Using MACE, the mean nearest-neighbour distance and formation energy of 8 crystals of space group Fd-3m were calculated with MACE-MPA-0. The results are tabulated below.

| crystal | mean nearest-neighbour distance (Å) | formation energy (eV/atom) |
|---|---|---|
| AgO2 | 2.1335 | 0.23 |
| RuW | 2.7641 | 0.15 |
| Cu3S4 | 2.2841 | -0.01 |
| AuPd | 2.8668 | -0.06 |
| Ta2C | 2.1725 | -0.54 |
| Ti2C | 2.1053 | -0.68 |
| CsS2O6 | 1.9008 | -0.71 |
| LiGaO2 | 2.0533 | -2.11 |

Where the formation energy is higher, the mean nearest-neighbour distance is usually larger too. An exception is seen for AgO2 and AuPd: AgO2 has the higher formation energy of the two (0.23 eV/atom against -0.06 eV/atom), yet its mean nearest-neighbour distance is smaller (2.1335 Å against 2.8668 Å). Of the listed crystals, AgO2 has the highest formation energy, at 0.23 eV/atom, and LiGaO2 the lowest, at -2.11 eV/atom.